### Crystals that contain hafnium, calculated volume per atom, minimum direct gap and formation energy

The table lists the volume per atom, minimum direct gap and formation energy of 14 crystals that contain hafnium, calculated with HSE06 in the unnamed code.

| crystal | volume per atom (Å³) | minimum direct gap (eV) | formation energy (eV/atom) |
|---|---|---|---|
| CaHfF6 (Fm-3m) | 19.4 | 9.5 | −4.0484 |
| Hf2N2O (I4/mmm) | 17.3 | 3.4 | −2.3049 |
| Ba3Zr2HfO9 (P-3m1) | 14.7 | 5.1 | −3.4329 |
| SrHf2PbO6 (Imm2) | 13.8 | 4.9 | −3.0083 |
| HfCdN2 (P3m1) | 13.6 | 2.2 | −0.8252 |
| CaHf2PbO6 (Imm2) | 13.4 | 4.7 | −2.9929 |
| Ba3HfTi2O9 (P-3m1) | 13.2 | 3.8 | −3.3010 |
| HfCdO3 (R-3) | 13.2 | 4.7 | −2.5907 |
| HfSnO4 (I4_1md) | 12.3 | 4.1 | −2.6150 |
| ScHfTaO6 (P4_2nm) | 12.1 | 5.2 | −3.4202 |
| HfO2 (P2_1/c) | 11.6 | 5.8 | −3.6375 |
| Hf2SiSnO8 (Immm) | 11.2 | 3.8 | −2.7998 |
| HfO2 (Pca2_1) | 11.1 | 6.4 | −3.6137 |
| HfGeO4 (I4_1/a) | 10.3 | 6.4 | −2.6833 |

CaHfF6 shows the largest minimum direct gap, 9.5 eV, while HfCdN2 shows the smallest minimum direct gap, 2.2 eV. Crystals with a larger minimum direct gap tend to have a lower formation energy. The tendency does not hold for HfGeO4 and Ba3HfTi2O9. The minimum direct gap of HfGeO4 is larger, 6.4 eV against 3.8 eV, but its formation energy, −2.6833 eV/atom, is higher than that of Ba3HfTi2O9, −3.3010 eV/atom.